## Computed mean nearest-neighbour distance, density of states near the Fermi level and surface energy of films with (001) faces

This memo covers 6 films with (001) faces. For each one the table gives mean nearest-neighbour distance, density of states near the Fermi level and surface energy, as calculated with PBE in Quantum ESPRESSO 7.5.

| crystal | crystal structure | film | mean nearest-neighbour distance (Å) | DOS within 0.2 eV of the Fermi level (states/eV per atom) | surface energy (J/m²) |
|---|---|---|---|---|---|
| Nb5Sb4(001) | I4/m | 5.4 Å | 2.7597 | 0.757 | 1.45 |
| PdSe2(001) | Pa-3 | 12.5 Å | 2.4780 | 0.450 | 0.21 |
| CuAuSn2(001) | Pnnm | 4.4 Å | 2.6808 | 0.572 | 0.65 |
| VC(001) | rock salt | 8.3 Å | 1.9939 | 0.606 | 1.19 |
| Ti(001) | fcc | 12.3 Å | 2.8277 | 2.140 | 1.63 |
| LaSe(001) | rock salt | 15.3 Å | 3.0016 | 0.544 | 0.44 |

For surface energy, the range runs from 0.21 J/m² for PdSe2(001) up to 1.63 J/m² for Ti(001). There are no exceptions here: the order by density of states near the Fermi level and the order by surface energy are identical.